## Record of density and volume per atom for crystals of space group P-6m2 that contain carbon

Runs in the unnamed code with PBE gave the density and volume per atom of the 13 crystals of space group P-6m2 that contain carbon listed in the table. The mean atomic mass in the table was not calculated in these runs. It follows from the formula.

| crystal | density (g/cm³) | volume per atom (Å³) | mean atomic mass (u) |
|---|---|---|---|
| B2C3 | 1.60 | 12.0 | 11.53 |
| B3C2 | 1.96 | 9.6 | 11.29 |
| Be2CN | 2.33 | 7.8 | 11.01 |
| SiHC | 2.58 | 8.8 | 13.70 |
| Si2C | 2.91 | 13.0 | 22.73 |
| Si2C3 | 3.31 | 9.2 | 18.44 |
| Si3C | 3.34 | 12.0 | 24.07 |
| Si3C2 | 3.39 | 10.6 | 21.66 |
| KCdCO3F | 3.74 | 14.6 | 32.93 |
| TiC | 4.88 | 10.2 | 29.94 |
| Ba2TaC2 | 6.84 | 23.3 | 95.93 |
| WC | 15.45 | 10.5 | 97.93 |
| W5C | 17.65 | 14.6 | 155.20 |

The table showed a tendency for the volume per atom to be larger in crystals whose mean atomic mass was higher. Against this tendency, the volume per atom of WC (10.5 Å³) was smaller than that of Si2C (13.0 Å³), even though WC had the higher mean atomic mass (97.93 u against 22.73 u). At the top of the range for volume per atom stood Ba2TaC2 with 23.3 Å³, and at the bottom stood Be2CN with 7.8 Å³.